## Calculated work function and density of states near the Fermi level for single layers

r2SCAN+rVV10 calculations with VASP were performed for 10 single layers, and the resulting work function and density of states near the Fermi level are given in the table. The crystal structures had been relaxed beforehand with PBEsol.

| crystal | work function (eV) | DOS within 0.2 eV of the Fermi level (states/eV per atom) |
|---|---|---|
| TaMoS4 | 6.109 | 0.403 |
| TaNbPdS6 | 5.613 | 0.154 |
| TiSe2 | 5.417 | 0.254 |
| NbWTe4 | 5.093 | 0.601 |
| TaWTe4 | 5.037 | 0.594 |
| VWTe4 | 5.000 | 0.286 |
| Zn2TeSe | 4.745 | 0.247 |
| ReMoS4 | 4.612 | 0.471 |
| ReMoTe4 | 4.506 | 0.331 |
| ReWTe4 | 4.346 | 0.319 |

With 0.601 states/eV per atom, the density of states near the Fermi level of NbWTe4 is the highest in the set. The lowest density of states near the Fermi level, 0.154 states/eV per atom, is calculated for TaNbPdS6. For the crystals considered here, work function and density of states near the Fermi level vary largely independently of each other. For the 4 crystals that contain tungsten, the density of states near the Fermi level averages 0.450 states/eV per atom, against 0.310 states/eV per atom for all other entries.